**Mean nearest-neighbour distance and surface energy in a set of films with (010) faces**

This table covers mean nearest-neighbour distance and surface energy for 9 films with (010) faces. The numbers come from calculations. They were run in MACE with MACE-MPA-0.

| crystal | crystal structure | film | mean nearest-neighbour distance (Å) | surface energy (J/m²) |
|---|---|---|---|---|
| Cs3ClO(010) | Pnma | 6.7 Å | 2.842 | 0.150 |
| TiAl6W(010) | C2/m | 7.6 Å | 2.626 | 1.806 |
| NiCuRu(010) | Imm2 | 7.2 Å | 2.522 | 2.025 |
| Fe3CoNiPt(010) | Amm2 | 7.4 Å | 2.506 | 2.198 |
| Zn2CdSe3(010) | Imm2 | 18.7 Å | 2.501 | 0.306 |
| PdSe2(010) | Pa-3 | 9.4 Å | 2.461 | 0.192 |
| Y2Sc3N5(010) | Immm | 4.7 Å | 2.150 | 0.938 |
| Ga2InN3(010) | Imm2 | 20.0 Å | 1.974 | 1.454 |
| TiO2(010) | Pnma | 5.7 Å | 1.828 | 0.240 |

Fe3CoNiPt(010) has the highest surface energy in the table, at 2.198 J/m². Cs3ClO(010) has the lowest, at 0.150 J/m². The surface energy and the mean nearest-neighbour distance show no clear relation in this table.